The maximum atomic spin moment and density of states near the Fermi level shown here for 11 point defects in crystals that contain selenium were not measured but calculated, with LDA as implemented in SIESTA. Before these calculations, the structures were relaxed with PBE+D3(BJ).

```
crystal	crystal structure	defect	max. spin moment of an atom (μB)	DOS within 0.4 eV of the Fermi level (states/eV per atom)
NbWSe2S2	P-6m2	V-doped, cell of 24 atoms	0.00	0.405
VMoSeS3	P3m1	Bi-doped, cell of 24 atoms	0.00	0.362
VWSeS3	P3m1	Te-doped, cell of 24 atoms	0.00	0.421
VMoSe2S2	P3m1	V vacancy, cell of 23 atoms	0.00	0.290
TaWSeS3	P3m1	V-doped, cell of 24 atoms	0.00	0.367
VWSe2S2	P3m1	Nb-doped, cell of 24 atoms	0.53	0.481
VSe2	CdI2 type	Sb-doped, +1.5% biaxial strain in the (0001) plane, cell of 24 atoms	0.67	0.723
VMoSe3S	P3m1	V-on-Mo antisite, cell of 24 atoms	0.70	0.510
Nb2W2Se3S5	P3m1	25% V	0.71	0.443
V2TeSeS2	P3m1	12.5% Sc	0.80	0.777
VWSe4	P-6m2	V-on-W antisite, cell of 24 atoms	0.85	0.470
```

In most cases, a larger maximum atomic spin moment was accompanied by a higher density of states near the Fermi level. An exception to this tendency was the V-on-W antisite in VWSe4: its maximum atomic spin moment was larger than that of Sb-doped VSe2 (0.85 μB against 0.67 μB), yet its density of states near the Fermi level was lower (0.470 states/eV per atom against 0.723 states/eV per atom).